Here are 9 crystals that contain silicon with their volume per atom, formation energy and density, calculated with LDA using SIESTA 5.4.2. Unlike the other columns, the mean atomic mass is simply worked out from the formula.

```
crystal            mean atomic mass (u)  volume per atom (Å³)  formation energy (eV/atom)  density (g/cm³)
SiGe2Sb4 (P2_1/m)                    94                  31.9                      0.3367             4.91
SiGe5Sn2 (P3m1)                      79                  25.1                      0.0739             5.20
ZrHfTa2Si2 (Fmm2)                   115                  16.5                     -0.7096            11.52
NiIrSi4 (C2/m)                       61                  13.9                     -0.5348             7.21
NiSiGe (P6_3/mmc)                    53                  13.3                      0.3697             6.62
SiAs2O7 (P6_3/m)                     29                  12.4                     -1.6919             3.89
GeSiC2 (Pmm2)                        31                  11.5                      0.6593             4.52
SiPN3 (Amm2)                         20                  10.7                     -1.1194             3.13
MgSiO3 (Cmcm)                        20                   8.0                     -3.1712             4.18
```

Looking at volume per atom, SiGe2Sb4 comes out highest at 31.9 Å³ and MgSiO3 lowest at 8.0 Å³. Crystals with a higher mean atomic mass mostly have a larger volume per atom as well, though not in every case. ZrHfTa2Si2 and SiGe2Sb4 go the other way. The mean atomic mass is 115 u for ZrHfTa2Si2 and 94 u for SiGe2Sb4, so higher for ZrHfTa2Si2, but the volume per atom of ZrHfTa2Si2 is smaller, 16.5 Å³ against 31.9 Å³. Averaged over the 4 crystals that contain germanium, the volume per atom comes to 20.4 Å³. For the rest it is 12.3 Å³.